The following table covers 17 crystals of four elements. Their volume per atom and band gap are not measured values but results of r2SCAN calculations that I carried out with the unnamed code. The mean atomic mass is fixed by the formula of each crystal and is therefore not a calculated result.

<table>
<tr><th>crystal</th><th>structure</th><th>mean atomic mass (u)</th><th>volume per atom (Å³)</th><th>band gap (eV)</th></tr>
<tr><td>Cu2Ag3PdSn2</td><td>Pm</td><td>99.3</td><td>16.8</td><td>0.0</td></tr>
<tr><td>TaMoSi2Ge2</td><td>Amm2</td><td>79.7</td><td>14.8</td><td>0.0</td></tr>
<tr><td>ZrHf3In4N8</td><td>I4mm</td><td>74.9</td><td>12.2</td><td>0.0</td></tr>
<tr><td>TiNbAl12W2</td><td>Pmmm</td><td>52.0</td><td>15.2</td><td>0.0</td></tr>
<tr><td>Zr3HfIn4N8</td><td>I4mm</td><td>64.0</td><td>12.4</td><td>0.0</td></tr>
<tr><td>Ca2CuCl2O2</td><td>I4/mmm</td><td>35.2</td><td>16.1</td><td>0.0</td></tr>
<tr><td>In6Sb3PN2</td><td>Cm</td><td>92.8</td><td>26.5</td><td>0.0</td></tr>
<tr><td>Sr2CaV2O7</td><td>Amm2</td><td>35.8</td><td>12.0</td><td>0.0</td></tr>
<tr><td>ZrMo3CN3</td><td>P3m1</td><td>54.1</td><td>10.6</td><td>0.0</td></tr>
<tr><td>SiGe2Sn3N8</td><td>Cm</td><td>45.8</td><td>11.3</td><td>1.1</td></tr>
<tr><td>BaTiAl2O6</td><td>R32</td><td>33.5</td><td>10.8</td><td>1.9</td></tr>
<tr><td>ZnBeTeSe</td><td>Ima2</td><td>70.2</td><td>22.7</td><td>2.0</td></tr>
<tr><td>ZnBeTeSe</td><td>P222_1</td><td>70.2</td><td>22.6</td><td>2.0</td></tr>
<tr><td>Zr4TiSn3O16</td><td>Pmm2</td><td>42.7</td><td>12.3</td><td>2.4</td></tr>
<tr><td>NaLi3C2O6</td><td>P-3m1</td><td>13.7</td><td>10.7</td><td>4.0</td></tr>
<tr><td>Ba2ZrSnO6</td><td>Fm-3m</td><td>58.1</td><td>14.5</td><td>4.8</td></tr>
<tr><td>Li6Si2SnF18</td><td>P3</td><td>20.7</td><td>10.2</td><td>7.1</td></tr>
</table>

Among these crystals, the volume per atom reaches its maximum of 26.5 Å³ for In6Sb3PN2 and its minimum of 10.2 Å³ for Li6Si2SnF18. Crystals with a higher mean atomic mass mostly have a larger volume per atom as well. The tendency does not hold for ZrHf3In4N8 and Ca2CuCl2O2. The mean atomic mass is 74.9 u for ZrHf3In4N8 and 35.2 u for Ca2CuCl2O2, so it is higher for ZrHf3In4N8, whereas the volume per atom of ZrHf3In4N8 (12.2 Å³) is smaller than that of Ca2CuCl2O2 (16.1 Å³).